Calculations with PBEsol+U in SIESTA 5.4.2 give the minimum direct gap, mean nearest-neighbour distance and lattice parameter c of the 6 crystals with the rutile structure listed in the table below.

| crystal | minimum direct gap (eV) | mean nearest-neighbour distance (Å) | c (Å) |
|---|---|---|---|
| SnO2 | 0.323 | 2.088 | 3.265 |
| ZrO2 | 3.468 | 2.097 | 3.252 |
| HfO2 | 3.811 | 2.078 | 3.207 |
| NiF2 | 4.681 | 2.000 | 3.082 |
| GeO2 | 0.931 | 1.903 | 2.924 |
| SiO2 | 5.141 | 1.774 | 2.699 |

The lattice parameter c tends to run against the minimum direct gap. Crystals whose minimum direct gap is larger mostly show a smaller lattice parameter c, though not in every case. One departure from the rule is found in HfO2, whose minimum direct gap of 3.811 eV is larger than the 0.931 eV of GeO2, while its lattice parameter c of 3.207 Å is larger than the 2.924 Å of GeO2. Along the series SiO2 5.141 eV, GeO2 0.931 eV, SnO2 0.323 eV, in which a single element moves down its group, the minimum direct gap goes down with every step. The largest minimum direct gap in the table belongs to SiO2 (5.141 eV), the smallest to SnO2 (0.323 eV).